The table lists the substitution energy, distance to the site's neighbours and change in volume per atom of 6 point defects in crystals that contain zirconium. All values were calculated with SevenNet-0 in SevenNet.

| crystal | crystal structure | defect | substitution energy (eV) | mean distance to neighbours (Å) | change in volume (%) |
|---|---|---|---|---|---|
| ZrTi2Pb3O9 | P4mm | F-doped, cell of 30 atoms | -0.6 | 2.01 | -2.11 |
| ZrHf3O8 | Pmm2 | Sc-doped, cell of 24 atoms | 2.4 | 2.10 | -0.42 |
| ZrH2 | I4/mmm | N-doped, cell of 48 atoms | -0.7 | 2.17 | 1.73 |
| Zr3HfN4 | Pmmm | C-doped, cell of 32 atoms | 1.2 | 2.29 | 0.50 |
| Zr3TiO8 | I-42m | F-doped, cell of 24 atoms | -0.1 | 2.32 | 2.18 |
| Zr3CN2 | C2/m | Si-doped, cell of 24 atoms | 3.0 | 2.50 | 4.19 |

When the crystals are compared, a larger distance to the site's neighbours is usually matched by a larger change in volume per atom. Against this tendency, the change in volume per atom of C-doped Zr3HfN4 (0.50 %) is smaller than that of N-doped ZrH2 (1.73 %), although C-doped Zr3HfN4 has a larger distance to the site's neighbours (2.29 Å against 2.17 Å). Of all entries, the distance to the site's neighbours of Si-doped Zr3CN2 is largest (2.50 Å). That of F-doped ZrTi2Pb3O9 is smallest (2.01 Å). Of these crystals, 3 contain oxygen. Their mean distance to the site's neighbours is 2.14 Å. For the others, it is 2.32 Å.